**Computed density of states near the Fermi level, change in volume per atom and substitution energy of magnesium-doped crystals**

This memo covers 10 magnesium-doped crystals. For each one the table gives density of states near the Fermi level, change in volume per atom and substitution energy, as calculated with PBEsol in VASP.

| crystal | crystal structure | defect | DOS within 0.4 eV of the Fermi level (states/eV per atom) | change in volume (%) | substitution energy (eV) |
|---|---|---|---|---|---|
| AlGa2AsN2 | P3m1 | Mg-doped, cell of 24 atoms | 0.098 | 1.37 | -0.48 |
| Ga2SbP | P3m1 | Mg-doped, cell of 36 atoms | 0.107 | 0.35 | -0.67 |
| AlGaSbP | R3m | Mg-doped, cell of 28 atoms | 0.131 | 0.16 | 0.46 |
| In2SbP | R3m | Mg-doped, cell of 28 atoms | 0.133 | -0.98 | -0.12 |
| Al6CoCu2Ag | P3m1 | Mg-doped, cell of 30 atoms | 0.260 | 2.90 | 2.00 |
| HfTi2TaSi8 | Pm | Mg-doped, cell of 24 atoms | 0.313 | 1.81 | 2.52 |
| Cu3AsSe4 | I-42m | Mg-doped, cell of 32 atoms | 0.391 | 2.16 | -1.49 |
| Si7Ge | R-3m | Mg-doped, cell of 32 atoms | 0.493 | 1.99 | 0.18 |
| Nb2Cd3P4 | P-43m | Mg-doped, cell of 36 atoms | 0.562 | -0.20 | -0.82 |
| Ti4Nb3Al9 | P4/mmm | Mg-doped, cell of 32 atoms | 0.597 | 0.89 | 1.13 |

Of all the crystals listed, Mg-doped Al6CoCu2Ag has the largest change in volume per atom (2.90 %) and Mg-doped In2SbP the smallest (-0.98 %). There is no obvious pattern connecting change in volume per atom with substitution energy in the table. Crystals that contain phosphorus (4 of them) average -0.17 % in change in volume per atom, compared with 1.85 % for the remainder.

We treat the defects as neutral and take the pure elements as the source and sink for exchanged atoms.